For 8 crystals that contain carbon, formation energy, density and volume per atom were calculated with PBE using the unnamed code. The results are given below. Mean atomic mass is listed for reference. It is determined by the formula and not by the calculations.

```
crystal      structure  mean atomic mass (u)  formation energy (eV/atom)  density (g/cm³)  volume per atom (Å³)
SnC7              Pmm2                 25.35                       1.053            5.329                 7.899
GeSnPbC           Pmm2                102.64                       0.792            6.980                24.416
Si3Ge3Sn2C2        R3m                 56.36                       0.413            4.773                19.607
SrTa2NbC6           Cm                 61.45                       0.105            8.073                12.639
AlW3C2        P6_3/mmc                100.42                       0.100           13.239                12.595
W2SiC             R-3m                101.94                       0.087           13.082                12.940
Zr2Hf4C5N           C2                 80.87                      -1.124           10.655                12.603
Ti4MoCN4          Imm2                 35.55                      -1.256            6.030                 9.789
```

The data show a tendency for a higher mean atomic mass to go with a higher density. Compare GeSnPbC (mean atomic mass 102.64 u, density 6.980 g/cm³) with AlW3C2 (mean atomic mass 100.42 u, density 13.239 g/cm³). Here the crystal with the higher mean atomic mass has the lower density. The volume per atom is 24.416 Å³ for GeSnPbC and 12.595 Å³ for AlW3C2. This difference accounts for the lower density of GeSnPbC, despite its heavier atoms, because density equals mean atomic mass over volume per atom. Of all entries, AlW3C2 has the highest density, 13.239 g/cm³, and Si3Ge3Sn2C2 the lowest, 4.773 g/cm³. GeSnPbC and W2SiC have nearly the same mean atomic mass (102.64 u and 101.94 u) but clearly different densities (6.980 g/cm³ and 13.082 g/cm³). These results do not establish that all listed crystals can be made, and some of them exist only on paper.